**Point defects in crystals that contain indium: defect formation energy, gap between filled and empty levels, outward shift of the neighbours and maximum shift of a host atom**

For 16 point defects in crystals that contain indium, the defect formation energy, gap between filled and empty levels, outward shift of the neighbours and maximum shift of a host atom were calculated with PBEsol in VASP and are given below.

```
crystal       crystal structure                                                                     defect  defect formation energy (eV)  gap between filled and empty levels (eV)  mean outward shift of neighbours (Å)  max. shift of a host atom (Å)
ScInN2                     P2/m                          Sc-on-In antisite (site 1 of 2), cell of 24 atoms                         −4.50                                     1.474                                 −0.05                          0.088
AlIn7Sb2As6                  Pm                                 In vacancy (site 1 of 7), cell of 31 atoms                          2.92                                     0.000                                 −0.34                          0.528
AlInSbP                    Pmm2                                         P-on-In antisite, cell of 32 atoms                          1.60                                     0.177                                 −0.11                          0.188
AlInO3                      R32                                 O vacancy (next to 2 Al), cell of 39 atoms                          5.27                                     1.507                                  0.25                          0.255
Ga2InSb3                  I-4m2                                Sb vacancy (next to 4 Ga), cell of 29 atoms                          2.99                                     0.000                                 −0.54                          0.649
Al2Ga2InAs5                 R3m                                As vacancy (next to 4 Ga), cell of 29 atoms                          3.18                                     0.000                                 −0.21                          0.575
AlInCdO4                    R3m                                               In vacancy, cell of 27 atoms                          8.49                                     0.000                                  0.20                          0.268
GaInP2                      R3m                                        Ga-on-In antisite, cell of 28 atoms                         −0.51                                     0.714                                 −0.14                          0.148
AlIn3As2P2                   Pm                          Al-on-In antisite (site 3 of 3), cell of 32 atoms                         −0.54                                     0.544                                 −0.14                          0.141
Al3InO6                      R3                                        Al-on-In antisite, cell of 40 atoms                         −3.55                                     3.874                                 −0.16                          0.221
LiIn2CuSe4                  I-4                                        Cu-on-Li antisite, cell of 32 atoms                          1.72                                     0.177                                 −0.09                          0.096
Ga5InN6                    P3m1                                  N vacancy (site 1 of 6), cell of 35 atoms                          3.14                                     0.000                                 −0.07                          0.265
YSc2InN4                   Pmm2  Sc-on-Y antisite, +2% biaxial strain in the (001) plane, cell of 32 atoms                         −0.22                                     0.653                                 −0.07                          0.081
GaIn3AsP3                   R3m                                 P vacancy (next to 4 In), cell of 31 atoms                          2.23                                     0.000                                 −0.19                          0.403
Al2GaInSb4                I-42m                                        In-on-Al antisite, cell of 32 atoms                          0.13                                     0.531                                  0.11                          0.113
Al3In2Sb3As2                 Cm                         As-on-In antisite (next to 4 Sb), cell of 30 atoms                          1.09                                     0.582                                 −0.03                          0.142
```

The mean gap between filled and empty levels is 1.794 eV for the 3 crystals that contain oxygen and 0.373 eV for all others. Crystals with a higher defect formation energy tend to have a smaller gap between filled and empty levels. The O vacancy in AlInO3 has a higher defect formation energy than the P-on-In antisite in AlInSbP, 5.27 eV against 1.60 eV, but a larger gap between filled and empty levels, 1.507 eV against 0.177 eV. This runs against the trend. The defects are neutral, and their energies are for atoms exchanged with the pure elements.